VASP calculations at the PBEsol level were carried out for 10 crystals of space group Pmmn that contain aluminium, and the resulting volume per atom and density of states near the Fermi level are tabulated below.

| crystal | volume per atom (Å³) | DOS within 0.2 eV of the Fermi level (states/eV per atom) |
|---|---|---|
| AlCo3 | 10.9 | 1.23 |
| AlNi3 | 10.9 | 1.20 |
| TiAl2 | 16.3 | 0.72 |
| GaAlP2 | 16.3 | 0.45 |
| ScTaAlAs | 18.8 | 0.39 |
| AlCu3 | 12.0 | 0.32 |
| AlAg3 | 16.2 | 0.31 |
| TiAlN2 | 8.8 | 0.26 |
| AlCu | 13.2 | 0.25 |
| AlAg | 16.1 | 0.23 |

The values in the table give no indication of a clear link between the volume per atom and the density of states near the Fermi level. The volume per atom of TiAl2 (16.3 Å³) is nearly the same as that of AlAg3 (16.2 Å³), but the density of states near the Fermi level differs clearly: 0.72 states/eV per atom against 0.31 states/eV per atom. Of all entries, the volume per atom is largest for ScTaAlAs (18.8 Å³) and smallest for TiAlN2 (8.8 Å³).